This data set contains 7 crystals of space group Amm2 that contain hydrogen. For each, Quantum ESPRESSO 7.5 with PBEsol provides the calculated band gap, lattice parameter a and formation energy.

```
crystal     band gap (eV)  a (Å)  formation energy (eV/atom)
VPbH8                 0.0  4.547                      0.3312
SiPbH8                0.0  4.355                      0.2674
GePbH8                0.0  4.458                      0.2066
SnH5CI3N2             0.5  6.392                     −0.4616
SnH5CBr3N2            0.8  6.109                     −0.5509
SnH5CN2Cl3            1.5  5.950                     −0.6008
Mg4H7F                3.7  6.035                     −0.6244
```

Averaged over the 3 crystals that contain lead, the band gap comes to 0.0 eV. The other crystals give a mean of 1.6 eV. The band gap and the formation energy tend to move in opposite directions: a larger band gap usually comes with a lower formation energy.